Below are 13 crystals of space group P-42m with their density, shear modulus, volume per atom and formation energy. Each value was computed in UPET 0.3.1 at the PET-OMAD-S level.

| crystal | density (g/cm³) | shear modulus (GPa) | volume per atom (Å³) | formation energy (eV/atom) |
|---|---|---|---|---|
| CaAl2Te4 | 4.014 | 5 | 35.72 | -0.62 |
| Li2HgI4 | 4.874 | 4 | 35.14 | -0.95 |
| Al2CdTe4 | 5.069 | 15 | 31.67 | -0.39 |
| Ga2In2Sb3P | 5.468 | 23 | 29.05 | -0.10 |
| Al6GaBSb8 | 4.599 | 29 | 27.45 | -0.01 |
| Ga3InTl4Se8 | 7.131 | 14 | 25.81 | -0.52 |
| Li2VCuS4 | 2.314 | 7 | 23.02 | -0.95 |
| Si14GePb | 3.307 | 43 | 21.12 | 0.09 |
| Li3PSe2S2 | 2.741 | 10 | 20.73 | -0.84 |
| In4AsPN2 | 5.974 | 37 | 20.61 | 0.06 |
| Ga4AsPN2 | 5.398 | 67 | 15.87 | -0.23 |
| Al4AsPN2 | 3.295 | 66 | 15.23 | -0.68 |
| B4AsPN2 | 4.058 | 161 | 9.06 | -0.18 |

A higher shear modulus usually goes with a smaller volume per atom in this table. Al6GaBSb8 goes against this. Its shear modulus is higher than that of Li3PSe2S2 (29 GPa against 10 GPa). Yet its volume per atom is larger (27.45 Å³ against 20.73 Å³). Group 1: the 4 crystals that contain arsenic, mean shear modulus 83 GPa. Group 2: all others, mean shear modulus 17 GPa. The shear modulus spans from 4 GPa for Li2HgI4 to 161 GPa for B4AsPN2.